# Computed density and band gap across crystals of space group Cmc2_1

For 9 crystals of space group Cmc2_1, we calculated the density and band gap with PBEsol as implemented in the unnamed plane-wave code. Calculated band gaps at the PBEsol level are usually smaller than measured band gaps.

```
crystal     density (g/cm³)  band gap (eV)
AlGa2N3                5.21           2.64
Hf2GeN2O3              8.02           2.02
K2S3                   2.22           1.21
MgCd2Te3               5.16           1.22
Hf3CoNiSi3            10.33           0.00
MgCd2S3                3.99           1.74
BaMgF4                 4.55           6.99
Si2Ge3Sn               4.66           0.15
MgCd2Se3               4.90           1.15
```

- No consistent trend connects the density with the band gap in this table.
- The highest density in the table belongs to Hf3CoNiSi3, at 10.33 g/cm³, and the lowest density to K2S3, at 2.22 g/cm³.
- Moving one element down its group gives the series MgCd2S3 3.99 g/cm³, MgCd2Se3 4.90 g/cm³, MgCd2Te3 5.16 g/cm³, and the density grows at every step.